# Point defects in crystals that contain vanadium: gap between filled and empty levels and maximum atomic spin moment

We worked through 6 point defects in crystals that contain vanadium in CP2K 2026.2, computing the gap between filled and empty levels and maximum atomic spin moment of each with LDA, and the results went into the table below. The structures we used had already been relaxed with HSE06, a different method from the one used here.

```
crystal  crystal structure                      defect  gap between filled and empty levels (eV)  max. spin moment of an atom (μB)
Mg2V2O7               C2/m   F-doped, cell of 33 atoms                                      0.20                             0.874
LaVO4               P2_1/c   P-doped, cell of 24 atoms                                      0.33                             0.673
MgVO3                 Cmcm   N-doped, cell of 40 atoms                                      0.06                             1.101
Ca2VO3                C2/m  Ti-doped, cell of 48 atoms                                      0.13                             2.710
YVO4                I4_1/a   P-doped, cell of 24 atoms                                      0.28                             0.655
ScVO4               I4_1/a  In-doped, cell of 24 atoms                                      0.41                             0.642
```

For maximum atomic spin moment, the range ran from 0.642 μB for In-doped ScVO4 up to 2.710 μB for Ti-doped Ca2VO3. As a tendency rather than a strict rule, the crystals with the larger gaps between filled and empty levels had the smaller maximum atomic spin moments. P-doped LaVO4 and P-doped YVO4 were among the cases that broke the trend. With 0.33 eV, P-doped LaVO4 had a gap between filled and empty levels that was larger than the 0.28 eV of P-doped YVO4, and still its maximum atomic spin moment of 0.673 μB was larger than the 0.655 μB of P-doped YVO4.